We calculated the minimum direct gaps for 9 crystals that contain aluminium and collected the results in the table below. The method was LDA, and the program was GPAW 26.7.0. As a first step, done beforehand, the crystal structures had been relaxed with rev-vdW-DF2. The mean atomic mass depended only on the formula, so it was not part of the calculated results.

\begin{tabular}{lrrr}
\hline
crystal & structure & minimum direct gap (eV) & mean atomic mass (u) \\
\hline
AlB2P3 & Cmcm & 0.8 & 24 \\
Al2B2AsN3 & Pmm2 & 1.3 & 24 \\
AlGaB2N4 & P-6m2 & 2.0 & 22 \\
AlGa2B3N6 & R3 & 2.2 & 24 \\
AlBiO3 & P4mm & 2.4 & 57 \\
AlBN2 & P-62m & 2.6 & 16 \\
AlB5N6 & Amm2 & 2.8 & 14 \\
Al3B5N8 & C2 & 2.9 & 15 \\
AlBN2 & Pmmn & 3.7 & 16 \\
\hline
\end{tabular}

As a rule, a larger minimum direct gap went along with a lower mean atomic mass in this table. The rule was a tendency, and it had exceptions. The trend did not hold for every pair. AlBiO3 had the larger minimum direct gap (2.4 eV against 0.8 eV), yet its mean atomic mass (57 u) was higher than that of AlB2P3 (24 u). The minimum direct gap was largest for AlBN2 (Pmmn) at 3.7 eV and smallest for AlB2P3 at 0.8 eV.